Listed here are 10 crystals that contain oxygen together with their formation energy and mean nearest-neighbour distance, each obtained from an LDA calculation in SIESTA 5.4.2.

| crystal | formation energy (eV/atom) | mean nearest-neighbour distance (Å) |
|---|---|---|
| BaHfAl2O6 (P4/mmm) | -3.4171 | 1.97 |
| TaNb3O8 (P2/m) | -3.0176 | 1.99 |
| LiZr2BiO6 (C2/m) | -2.8592 | 2.01 |
| WSnO5 (Pm) | -2.1972 | 1.90 |
| TaSO (Cmmm) | -2.0543 | 2.15 |
| Cs2RbTaO8 (I-42m) | -1.8488 | 1.86 |
| SiGe3O8 (P3m1) | -1.8464 | 1.67 |
| Na2LiRh3O6 (C2/m) | -1.5999 | 2.09 |
| LiBiO3 (R3c) | -1.5401 | 2.01 |
| GaCuO2 (R3m) | -1.3193 | 1.89 |

Among these crystals, GaCuO2 has the highest formation energy, at -1.3193 eV/atom, and BaHfAl2O6 the lowest, at -3.4171 eV/atom. No clear connection between the mean nearest-neighbour distance and the formation energy can be seen among these crystals. A similar mean nearest-neighbour distance does not mean a similar formation energy here: WSnO5 and GaCuO2 have mean nearest-neighbour distances of 1.90 Å and 1.89 Å, but formation energies of -2.1972 eV/atom and -1.3193 eV/atom.